In this exercise we examine 9 crystals of three elements. The table reports their transverse speed of sound, Grüneisen parameter, isotopically pure lattice thermal conductivity at 300 K and volume per atom, each calculated with PBEsol as implemented in VASP.

| crystal | structure | transverse speed of sound (km/s) | Grüneisen parameter at 300 K | lattice thermal conductivity at 300 K, single isotopes (W/(m K)) | volume per atom (Å³) |
|---|---|---|---|---|---|
| KYSe2 | R-3m | 2.437 | 1.364 | 5 | 28.1 |
| B4As3N | P-43m | 5.376 | 0.965 | 109 | 11.4 |
| B4Sb3P | P-43m | 4.125 | 0.838 | 227 | 16.1 |
| Zn2BeS3 | P3m1 | 3.285 | 0.800 | 25 | 17.6 |
| ZnGeAs2 | I-42d | 2.739 | 0.728 | 18 | 22.4 |
| MgZnO2 | R3m | 3.169 | 0.702 | 46 | 11.9 |
| Al2GaAs3 | I-4m2 | 3.102 | 0.605 | 36 | 22.9 |
| ZnCd2S3 | Imm2 | 2.158 | 0.588 | 11 | 22.8 |
| Hg4TeS3 | P-43m | 1.339 | 0.358 | 1 | 27.7 |

The highest transverse speed of sound in the table belongs to B4As3N (5.376 km/s), the lowest to Hg4TeS3 (1.339 km/s). On the whole, crystals with a higher isotopically pure lattice thermal conductivity at 300 K also have a higher transverse speed of sound.

One exception is B4Sb3P. Its isotopically pure lattice thermal conductivity at 300 K of 227 W/(m K) exceeds the 109 W/(m K) of B4As3N, while its transverse speed of sound, at 4.125 km/s, is lower than that of B4As3N, at 5.376 km/s. Grouping the table, we obtain a mean transverse speed of sound of 2.261 km/s for the 3 crystals that contain sulfur and of 3.491 km/s for all others.